Here are 17 crystals that contain sulfur. We calculated their mean nearest-neighbour distance, density, effective hole mass and effective electron mass with PBEsol, using VASP.

| crystal | structure | mean nearest-neighbour distance (Å) | density (g/cm³) | hole mass (mₑ) | electron mass (mₑ) |
|---|---|---|---|---|---|
| YTlS2 | R-3m | 2.839 | 5.93 | 0.31 | 1.044 |
| Na3CaYS4 | P-43m | 2.679 | 2.25 | 1.37 | 0.559 |
| Na3LiS4 | P-6m2 | 2.474 | 2.07 | 0.80 | 0.422 |
| AlGaS3 | R-3c | 2.256 | 3.54 | 0.35 | 0.343 |
| Ca2Zn2SO3 | Pmm2 | 2.201 | 4.38 | 0.48 | 0.291 |
| Mg3Cd3Se2S4 | Cm | 2.643 | 4.93 | 0.47 | 0.260 |
| Zr3HfS8 | I-42m | 2.502 | 4.88 | 0.40 | 0.217 |
| Na10In2Se7S | Pm | 2.711 | 3.39 | 0.49 | 0.208 |
| Mg6Te3Se2S | Pm | 2.586 | 3.45 | 0.67 | 0.202 |
| Mg2ZnCd2Se2S3 | Cm | 2.443 | 4.11 | 0.70 | 0.162 |
| Mg2Cd4SeS5 | P3m1 | 2.498 | 4.15 | 0.38 | 0.145 |
| ZnGaCuS3 | Cm | 2.273 | 4.38 | 0.39 | 0.137 |
| Mg5ZnHg2Te4S4 | P1 | 2.527 | 4.64 | 0.27 | 0.134 |
| Mg3Zn3CdHg5S12 | P31m | 2.427 | 5.31 | 0.29 | 0.105 |
| Cd6SeS5 | P-4m2 | 2.537 | 4.99 | 0.26 | 0.097 |
| Cd4TeS3 | P-43m | 2.576 | 5.18 | 0.20 | 0.082 |
| Cd4HgS5 | R3m | 2.529 | 5.39 | 0.20 | 0.072 |

Which crystal has the highest density? That's YTlS2, at 5.93 g/cm³. The lowest belongs to Na3LiS4, at 2.07 g/cm³. The density and the effective hole mass mostly pull in opposite directions. The crystals with the higher density tend to have the smaller effective hole mass. But look at Mg3Cd3Se2S4 and AlGaS3. Mg3Cd3Se2S4 has the higher density, 4.93 g/cm³ against 3.54 g/cm³. Yet its effective hole mass is larger: 0.47 mₑ against 0.35 mₑ. Mean density: 2.57 g/cm³ for the 3 crystals that contain sodium, 4.66 g/cm³ for the others.